The c-axis Drude plasma energy, density and maximum zone-centre phonon frequency without LO shift of 17 crystals of space group P-6m2 were calculated with PBEsol, using VASP, and are collected in the table.

| crystal | c-axis Drude plasma energy (eV) | density (g/cm³) | max. phonon at Γ, no LO shift (cm⁻¹) |
|---|---|---|---|
| Nb2WCN2 | 1.11 | 10.67 | 692 |
| VMoN2 | 1.17 | 7.92 | 647 |
| TiW2CN2 | 1.32 | 12.67 | 723 |
| TaNb2CN2 | 1.82 | 10.39 | 675 |
| In2Ni3Pd | 3.20 | 8.95 | 285 |
| SrAlSi | 3.31 | 3.27 | 432 |
| SrAlGe | 3.38 | 4.19 | 355 |
| Ni2SnBi | 4.67 | 10.43 | 249 |
| Co3Cu | 5.21 | 9.43 | 303 |
| InAg2Sb | 5.58 | 8.40 | 189 |
| TaMoN2 | 5.65 | 12.43 | 583 |
| InAu2Sb | 5.75 | 11.71 | 163 |
| TaWN2 | 5.98 | 15.73 | 562 |
| InCu2Sb | 5.98 | 8.24 | 233 |
| CoCu2Ag | 6.40 | 9.66 | 265 |
| Ag2AuPd | 6.49 | 13.33 | 196 |
| AgAu2Sn | 6.51 | 12.19 | 166 |

On the whole, the maximum zone-centre phonon frequency without LO shift is lower where the c-axis Drude plasma energy is higher. The tendency does not hold for TaWN2 and Ni2SnBi. Although TaWN2 has the higher c-axis Drude plasma energy of the two (5.98 eV, 4.67 eV), its maximum zone-centre phonon frequency without LO shift of 562 cm⁻¹ is higher than the 249 cm⁻¹ of Ni2SnBi. The c-axis Drude plasma energy hardly differs between TaMoN2 and InAu2Sb (5.65 eV, 5.75 eV), while the maximum zone-centre phonon frequency without LO shift does: 583 cm⁻¹ against 163 cm⁻¹.